**Point defects in crystals that contain copper and their maximum gap near the Fermi level and change in volume per atom**

Calculations with the unnamed code at the PBEsol level have now been completed for 10 point defects in crystals that contain copper, and the table gives their maximum gap near the Fermi level and change in volume per atom.

| crystal | crystal structure | defect | max. gap near the Fermi level (eV) | change in volume (%) |
|---|---|---|---|---|
| CuBC4N4 | P-43m | Ag-doped, cell of 40 atoms | 3.289 | 4.172 |
| CuPN2 | I-42d | Sb-doped, cell of 40 atoms | 1.048 | 3.470 |
| CuCSN | R3m | 6.25% Cd | 1.254 | 3.037 |
| Cu2SiS3 | Cmc2_1 | Zn-doped, cell of 36 atoms | 0.994 | 1.127 |
| NbCu3S4 | P-43m | 12.5% Cl | 1.133 | 1.066 |
| ZnCu2SiSe4 | I-4 | Au-doped, cell of 32 atoms | 0.459 | 0.718 |
| CuScO2 | P6_3/mmc | Hf-doped, cell of 32 atoms | 2.173 | 0.626 |
| Hf2CoCuGe2 | R3m | Ni-doped, cell of 24 atoms | 0.673 | 0.118 |
| BaScCuSe3 | Cmcm | Cl-doped, cell of 36 atoms | 0.681 | 0.004 |
| GaCuTe2 | I-42d | Zn-doped, cell of 32 atoms | 0.396 | -0.496 |

Where the maximum gap near the Fermi level is larger, the change in volume per atom is usually larger too. For Hf-doped CuScO2 and Sb-doped CuPN2, things go the other way: Hf-doped CuScO2 leads in maximum gap near the Fermi level with 2.173 eV against 1.048 eV, but its change in volume per atom is smaller, at 0.626 % compared with 3.470 %. Taking the 3 crystals that contain nitrogen separately, their mean change in volume per atom is 3.560 %, and that of the others 0.452 %.